**Electron affinity and ionisation energy for a set of films that contain nitrogen**

Calculations with CP2K 2026.2 at the LDA level have now been completed for 15 films that contain nitrogen, and the table gives their electron affinity and ionisation energy.

\begin{tabular}{lrrrr}
\hline
crystal & crystal structure & film & electron affinity (eV) & ionisation energy (eV) \\
\hline
Al3In2N5(001) & – & 10 Å, In at the surface & 1.8 & 2.32 \\
Y2Al4Ga3N9(010) & – & 14 Å, Y at the surface & 2.1 & 3.22 \\
YN(001) & rock salt & 7.2 Å & 3.4 & 3.50 \\
YSc2AlN4(11-20) & R3m & 4.7 Å & 2.7 & 3.84 \\
B6AsP2N3(10-10) & P31m & 8.7 Å & 4.2 & 4.69 \\
RbAsC2N2(100) & – & 9 Å, As at the surface & 2.4 & 4.80 \\
B2PN(11-20) & R3m & 8.6 Å & 4.8 & 4.96 \\
AlB2N3(010) & Cm & 6.6 Å & 2.9 & 5.26 \\
MgSnN2(11-20) & R3m & 6.8 Å & 5.0 & 5.35 \\
Al5Ga3B2N10(11-20) & – & 8 Å, B at the surface & 3.3 & 5.45 \\
CdCN2(10-10) & R-3m & 6.1 Å & 5.0 & 5.51 \\
Al5Ga3In2N10(11-20) & – & 8 Å, In at the surface & 4.1 & 5.52 \\
GaAlN2(11-20) & – & 8 Å, Ga at the surface & 3.8 & 5.84 \\
CdSiN2(010) & Pna2\_1 & 6.7 Å & 4.5 & 5.99 \\
Ge2SnN4(010) & P2\_1/m & 4.8 Å & 6.0 & 6.20 \\
\hline
\end{tabular}

The highest ionisation energy in the table belongs to Ge2SnN4(010), at 6.20 eV, and the lowest to Al3In2N5(001), at 2.32 eV. Looking across the table, electron affinity and ionisation energy tend to rise together, although the trend is not strict. The trend does not hold for B6AsP2N3(10-10) and Al5Ga3B2N10(11-20). Although B6AsP2N3(10-10) has the larger electron affinity (4.2 eV against 3.3 eV), its ionisation energy is lower: 4.69 eV against 5.45 eV. B2PN(11-20) and GaAlN2(11-20) also go against the tendency. Although the electron affinity of B2PN(11-20) is larger (4.8 eV against 3.8 eV), its ionisation energy of 4.96 eV is lower than the 5.84 eV found for GaAlN2(11-20).